# Density of states near the Fermi level and mean nearest-neighbour distance of films with (111) faces

Listed below are the density of states near the Fermi level and mean nearest-neighbour distance of 8 films with (111) faces. All values were calculated with LDA using SIESTA 5.4.2.

<table>
<tr><th>crystal</th><th>crystal structure</th><th>film</th><th>DOS within 0.2 eV of the Fermi level (states/eV per atom)</th><th>mean nearest-neighbour distance (Å)</th></tr>
<tr><td>Nb2Zn3Ag3(111)</td><td>–</td><td>9 Å, Ag at the surface</td><td>0.817</td><td>2.71</td></tr>
<tr><td>Cu3Sb2(111)</td><td>–</td><td>10 Å, Sb at the surface</td><td>0.325</td><td>2.49</td></tr>
<tr><td>Ti2Al3Pt3(111)</td><td>–</td><td>9 Å, Pt at the surface</td><td>0.713</td><td>2.61</td></tr>
<tr><td>Cu(111)</td><td>–</td><td>10 Å, Cu at the surface</td><td>0.294</td><td>2.47</td></tr>
<tr><td>Nb2Zn3Cd3(111)</td><td>–</td><td>9 Å, Cd at the surface</td><td>0.724</td><td>2.67</td></tr>
<tr><td>Ti2Al3Ir3(111)</td><td>–</td><td>9 Å, Ir at the surface</td><td>0.722</td><td>2.55</td></tr>
<tr><td>NiAs2(111)</td><td>fluorite</td><td>10.2 Å</td><td>0.440</td><td>2.47</td></tr>
<tr><td>Ti2Al3Rh3(111)</td><td>–</td><td>9 Å, Rh at the surface</td><td>0.775</td><td>2.54</td></tr>
</table>

Crystals with a larger mean nearest-neighbour distance tend to have a higher density of states near the Fermi level as well. This does not hold for Ti2Al3Pt3(111) and Ti2Al3Rh3(111). The mean nearest-neighbour distance of Ti2Al3Pt3(111) is larger, 2.61 Å against 2.54 Å, while its density of states near the Fermi level is lower, 0.713 states/eV per atom against 0.775 states/eV per atom. Crystals that contain titanium, 3 in number, have a mean density of states near the Fermi level of 0.737 states/eV per atom. For the others the mean is 0.520 states/eV per atom. The highest density of states near the Fermi level in the table is found for Nb2Zn3Ag3(111) (0.817 states/eV per atom), the lowest for Cu(111) (0.294 states/eV per atom).